The table below lists 11 crystals of space group P6/mmm with their Poisson's ratio, elastic constant C44 and Young's modulus. All values were calculated with PET-OMAD-S in UPET.

| crystal | Poisson's ratio | C44 (GPa) | Young's modulus (GPa) |
|---|---|---|---|
| SrGa2Au3 | 0.354 | 27.69 | 74 |
| ScH2Cl | 0.321 | 5.74 | 79 |
| SrPd5 | 0.311 | 58.87 | 143 |
| LaYRu6B4 | 0.326 | 96.77 | 226 |
| ZrBe5 | 0.165 | 145.63 | 228 |
| YRu3B2 | 0.311 | 110.68 | 255 |
| WMoO6 | 0.242 | 54.75 | 264 |
| Mg3ScB8 | 0.170 | 89.41 | 322 |
| ScB2 | 0.120 | 169.66 | 406 |
| Hf3AlB8 | 0.190 | 169.64 | 425 |
| ScNbB4 | 0.140 | 215.57 | 464 |

SrGa2Au3 comes out on top in Poisson's ratio, at 0.354, while ScB2 sits at the bottom with 0.120. On the whole, a higher Poisson's ratio goes with a lower Young's modulus in this table. Expect some exceptions. The tendency does not hold for WMoO6 and ZrBe5. The Poisson's ratio of WMoO6 is 0.242 and that of ZrBe5 is 0.165, but the Young's modulus of WMoO6 (264 GPa) is higher than that of ZrBe5 (228 GPa).